We calculated the maximum shift of a host atom and outward shift of the neighbours for 9 point defects in crystals that contain iron, using MEAM in LAMMPS, and collected the results in the table that follows.

| crystal | crystal structure | defect | max. shift of a host atom (Å) | mean outward shift of neighbours (Å) |
|---|---|---|---|---|
| FePd3 | Cu3Au type | Pd vacancy, cell of 31 atoms | 0.10 | -0.032 |
| FePt3 | P4/mmm | Pt vacancy (site 2 of 2), cell of 31 atoms | 0.03 | -0.023 |
| AlFe3 | Cu3Au type | Fe vacancy, cell of 31 atoms | 0.07 | -0.040 |
| Fe3Pt | Cu3Au type | Pt vacancy, cell of 31 atoms | 0.00 | -0.004 |
| FePt | P4/mmm | Fe-on-Pt antisite, cell of 32 atoms | 0.02 | -0.015 |
| MnFeNi | I4mm | Mn vacancy, cell of 53 atoms | 0.03 | -0.011 |
| FeCoNi | P3m1 | Ni-on-Fe antisite, +1.5% biaxial strain in the (0001) plane, cell of 27 atoms | 0.02 | -0.009 |
| FePd | NiAs type | Fe vacancy, cell of 35 atoms | 0.02 | 0.000 |
| Fe2Ni3 | R-3m | Ni vacancy (next to 12 Ni), cell of 34 atoms | 0.01 | 0.001 |

Of all the crystals here, the maximum shift of a host atom is largest for the Pd vacancy in FePd3 (0.10 Å) and smallest for the Pt vacancy in Fe3Pt (0.00 Å). On the whole, the larger the outward shift of the neighbours, the smaller the maximum shift of a host atom, as a rule rather than without fail. Compare the Pd vacancy in FePd3 with the Fe vacancy in AlFe3. The outward shift of the neighbours is larger for the Pd vacancy in FePd3 (-0.032 Å against -0.040 Å), but the maximum shift of a host atom of the Pd vacancy in FePd3 is larger (0.10 Å against 0.07 Å).